Below are band gap and mean nearest-neighbour distance for 12 sheets that contain sulfur. The values come from r2SCAN calculations run in GPAW.

| crystal | band gap (eV) | mean nearest-neighbour distance (Å) |
|---|---|---|
| ZrTiSn2S8 | 0.5 | 2.50 |
| W3MoSeS7 | 1.8 | 2.42 |
| Ga6Te2Se3S | 2.3 | 2.45 |
| Pt2Te2SeS | 1.1 | 2.54 |
| ScSbS3 | 1.7 | 2.60 |
| ReWSe3S | 0.0 | 2.46 |
| W3MoTe4S4 | 1.2 | 2.52 |
| NbSn3S8 | 0.0 | 2.53 |
| NbPtTe2S2 | 0.0 | 2.50 |
| TaMoSe2S2 | 0.0 | 2.47 |
| TaSeS | 0.0 | 2.51 |
| Zr2Se3S3 | 1.0 | 2.44 |

No clear link between mean nearest-neighbour distance and band gap appears here. The mean nearest-neighbour distance ranges from 2.42 Å for W3MoSeS7 to 2.60 Å for ScSbS3.